### Computed formation energy and volume per atom of crystals of three elements

For 9 crystals of three elements, we calculated the formation energy and volume per atom with SevenNet-0, using SevenNet 0.13.0. The results are given below. Unlike the other columns, the mean atomic mass is derived from the formula rather than calculated.

```
crystal          structure  mean atomic mass (u)  formation energy (eV/atom)  volume per atom (Å³)
LaAlO3    cubic perovskite                 42.78                     -3.3377                 11.07
SrZrN2                R-3m                 51.71                     -1.3255                 14.87
ScRuGe               P-62m                 72.89                     -0.8279                 16.37
Ti6Si2B              P-62m                 39.35                     -0.7174                 14.73
Nb4C3N               Pm-3m                 52.71                     -0.6509                 11.33
EuAlGa3               I4mm                 77.62                     -0.4328                 21.10
Zr6TiTe2             P-62m                 94.49                     -0.4243                 22.40
In2PTe                R-3m                 97.05                     -0.1518                 26.00
MnWSn             P6_3/mmc                119.16                      0.5401                 16.96
```

The formation energy mostly increases together with the mean atomic mass. SrZrN2 departs from this trend. Its mean atomic mass is higher than that of Ti6Si2B (51.71 u against 39.35 u), yet its formation energy is lower (-1.3255 eV/atom against -0.7174 eV/atom). The formation energy is highest for MnWSn (0.5401 eV/atom) and lowest for LaAlO3 (-3.3377 eV/atom).